Results for point defects in crystals that contain arsenic: outward shift of the neighbours, maximum shift of a host atom and defect formation energy

Calculations with MACE-MPA-0 in MACE gave the outward shift of the neighbours, maximum shift of a host atom and defect formation energy of 9 point defects in crystals that contain arsenic. These values are collected in the table.

| crystal | crystal structure | defect | mean outward shift of neighbours (Å) | max. shift of a host atom (Å) | defect formation energy (eV) |
|---|---|---|---|---|---|
| Al3GaAs2N2 | R3m | Al-on-Ga antisite, cell of 32 atoms | −0.062 | 0.1 | −0.791 |
| MgSiAs2 | I-42d | Si-on-Mg antisite, cell of 32 atoms | −0.090 | 0.1 | 1.938 |
| AsP | – | As-on-P antisite (site 3 of 3), sheet, cell of 36 atoms | 0.067 | 0.1 | 0.044 |
| Ca3AsCl3 | Pm-3m | Cl vacancy, cell of 27 atoms | 0.134 | 0.1 | 4.393 |
| Al2Ga4As3P3 | P3m1 | Al-on-P antisite (site 3 of 3), cell of 36 atoms | 0.096 | 0.1 | 2.087 |
| Ga4SbAsP2 | I-4 | Sb-on-P antisite (site 2 of 2), cell of 32 atoms | 0.198 | 0.2 | 0.871 |
| Ga2AsN | P3m1 | Ga vacancy (4-fold site), cell of 35 atoms | 0.237 | 0.4 | 0.972 |
| Al3As2P | P3m1 | P vacancy (site 1 of 2), cell of 35 atoms | −0.277 | 0.4 | 3.671 |
| GaInSbAs | P3m1 | As vacancy (next to 4 In), cell of 35 atoms | −0.509 | 0.5 | 1.718 |

The table shows no clear relation between the outward shift of the neighbours and the maximum shift of a host atom. The Ga vacancy in Ga2AsN has the largest outward shift of the neighbours in the table, at 0.237 Å. The As vacancy in GaInSbAs has the smallest, at −0.509 Å.

No charged defects are included. The energies are for atom exchange with the pure elements.